The table below lists the distance to the site's neighbours, substitution energy and change in volume per atom of 9 point defects in crystals that contain zirconium, calculated with PBE+D3(BJ) in the unnamed code.

| crystal | crystal structure | defect | mean distance to neighbours (Å) | substitution energy (eV) | change in volume (%) |
|---|---|---|---|---|---|
| ZrSeS | P3m1 | I-doped, cell of 27 atoms | 2.96 | -0.043 | 1.51 |
| ZrGeTe4 | Cmc2_1 | Sb-doped, cell of 36 atoms | 2.93 | 0.679 | -0.79 |
| ZrMoS4 | P-6m2 | I-doped, −1.6% biaxial strain in the (0001) plane, cell of 24 atoms | 2.92 | 0.356 | 3.57 |
| Zr2Hf3Se10 | P-3m1 | Te-doped, cell of 45 atoms | 2.87 | 0.838 | 0.75 |
| ZrVS4 | P-6m2 | As-doped, +1% biaxial strain in the (0001) plane, cell of 24 atoms | 2.78 | 2.477 | -0.81 |
| ZrHf2Te3Se3 | P3m1 | Ta-doped, cell of 36 atoms | 2.72 | 1.782 | -1.46 |
| ZrTiSe2S2 | P3m1 | Br-doped, cell of 24 atoms | 2.68 | -0.210 | 2.23 |
| ZrHfSe2S2 | P3m1 | Cl-doped, cell of 24 atoms | 2.66 | 0.026 | -0.26 |
| ZrHfBr8 | P2 | S-doped, cell of 40 atoms | 2.37 | 2.352 | -0.29 |

As a rule, the larger the change in volume per atom, the lower the substitution energy, though not without exceptions. One pair that goes against it is I-doped ZrMoS4 (change in volume per atom 3.57 %, substitution energy 0.356 eV) and I-doped ZrSeS (change in volume per atom 1.51 %, substitution energy -0.043 eV). I-doped ZrMoS4 has the larger change in volume per atom, yet its substitution energy is higher. The defect energies are for neutral defects, with atoms exchanged with the pure elements.